# Change in volume per atom and density of states near the Fermi level of point defects in crystals that contain ruthenium

Here you will find 15 point defects in crystals that contain ruthenium, each with its change in volume per atom and density of states near the Fermi level as calculated in the unnamed code at the PBEsol level.

```
crystal       crystal structure                      defect  change in volume (%)  DOS within 0.4 eV of the Fermi level (states/eV per atom)
VRu                   CsCl type  Ti-doped, cell of 32 atoms                 0.474                                                       1.59
Al4Co3Ni2Ru3               P2/m                    16.7% Pd                 1.710                                                       0.97
Ru                          hcp                    2.78% Au                 0.630                                                       0.79
AlRu                  CsCl type                    6.25% Sb                 1.452                                                       0.71
BaRuO3         cubic perovskite  Rb-doped, cell of 35 atoms                −0.670                                                       0.66
Nb3Ru                    P4/mmm  Sc-doped, cell of 32 atoms                 0.280                                                       0.66
IrRuSi2                  P4/mmm  In-doped, cell of 32 atoms                 2.446                                                       0.66
Al7Co2Cu2Ru4                 Cm                      25% Mo                 1.509                                                       0.65
CaRuO3                   P6_322   Y-doped, cell of 30 atoms                −0.787                                                       0.57
Al6Cu3IrRu4                Amm2                    16.7% Sn                 5.826                                                       0.53
BaRu2As2                 I4/mmm                    3.85% Si                −0.281                                                       0.40
Al3Cu2Ru                   Pmma  Pb-doped, cell of 24 atoms                 3.622                                                       0.35
Al3Rh2Ru                 P4/mmm  In-doped, cell of 24 atoms                 2.160                                                       0.32
SrRuP2O8                   C2/m  As-doped, cell of 36 atoms                 1.278                                                       0.23
Ru2B3                  P6_3/mmc                    2.38% Ga                 1.465                                                       0.21
```

The density of states near the Fermi level ranges from 0.21 states/eV per atom for Ru2B3 with 2.38% Ga up to 1.59 states/eV per atom for Ti-doped VRu. The density of states near the Fermi level and the change in volume per atom vary largely independently of each other across the table.